# Results for crystals of space group F-43m that contain sulfur, lattice parameter a and minimum direct gap

What follows is a table of lattice parameter a and minimum direct gap for 8 crystals of space group F-43m that contain sulfur, computed with PBE in GPAW 26.7.0.

```
crystal    a (Å)  minimum direct gap (eV)
ZnSO4       7.88                      4.3
Al5CuS8    10.03                      1.4
LiAl5S8    10.08                      2.2
MgZnAl4S8  10.17                      2.5
Al5AuS8    10.18                      1.1
Al5AgS8    10.19                      1.3
K2ZrZnS4   10.71                      1.7
PtTeS      10.74                      0.8
```

Of all entries, ZnSO4 shows the largest minimum direct gap, 4.3 eV, and PtTeS the smallest, 0.8 eV. By and large, the lattice parameter a is smaller for crystals whose minimum direct gap is larger. MgZnAl4S8 goes against this: its minimum direct gap is larger than that of Al5CuS8 (2.5 eV against 1.4 eV), yet its lattice parameter a is larger, 10.17 Å against 10.03 Å. There is also a mismatch between K2ZrZnS4 and Al5AuS8. With 1.7 eV, K2ZrZnS4 has a larger minimum direct gap than Al5AuS8 at 1.1 eV, and still the lattice parameter a of K2ZrZnS4, 10.71 Å, is larger than the 10.18 Å found for Al5AuS8. In the series Al5CuS8 1.4 eV, Al5AgS8 1.3 eV, Al5AuS8 1.1 eV, each step down the group decreases the minimum direct gap.